## Results for crystals of four elements: elastic constant C33, shear modulus, volume per atom and transverse speed of sound

This table gives the elastic constant C33, shear modulus, volume per atom and transverse speed of sound of 14 crystals of four elements. The values are results of calculations with SevenNet-0 in SevenNet 0.13.0.

| crystal | structure | C33 (GPa) | shear modulus (GPa) | volume per atom (Å³) | transverse speed of sound (km/s) |
|---|---|---|---|---|---|
| YSc2AlO6 | R-3 | 209 | 75.91 | 12.086 | 4.279 |
| MgAlInO4 | R3m | 240 | 58.14 | 11.548 | 3.507 |
| KHf2BiO6 | P4/mmm | 324 | 78.17 | 14.033 | 3.070 |
| ZrTiMoN3 | P3m1 | 308 | 57.69 | 10.607 | 2.825 |
| Al5SbP2N2 | R3m | 155 | 24.55 | 17.369 | 2.722 |
| Ti4W2CN | P-3m1 | 348 | 64.38 | 13.311 | 2.656 |
| MnFeCo3Ni3 | R-3m | 197 | 46.53 | 11.100 | 2.317 |
| GaHgSn2O6 | R3 | 130 | 41.94 | 12.658 | 2.301 |
| SrRu2PbO6 | P4/mmm | 187 | 39.31 | 12.712 | 2.253 |
| Zn2InAgS4 | I-42m | 82 | 20.53 | 22.622 | 2.155 |
| Al2CoPtRu2 | P4mm | 238 | 43.07 | 13.479 | 2.028 |
| CdSn2Te2Se | P3m1 | 63 | 14.30 | 29.501 | 1.493 |
| ZnCd4Te4Se | R3m | 58 | 10.26 | 33.697 | 1.373 |
| SrAgSCl | P4/nmm | 58 | 8.00 | 23.540 | 1.313 |

Crystals with a larger volume per atom tend to have a lower transverse speed of sound. The rule is not strict. Not every pair follows this. KHf2BiO6 has a volume per atom of 14.033 Å³, and MnFeCo3Ni3 one of 11.100 Å³. The transverse speed of sound of KHf2BiO6 is higher, however, at 3.070 km/s compared with 2.317 km/s. Another exception appears when Al5SbP2N2 is compared with SrRu2PbO6. Al5SbP2N2 has a larger volume per atom (17.369 Å³ against 12.712 Å³). Its transverse speed of sound is still higher (2.722 km/s against 2.253 km/s). Of all entries, ZnCd4Te4Se has the largest volume per atom (33.697 Å³). At the other end stands ZrTiMoN3, with 10.607 Å³.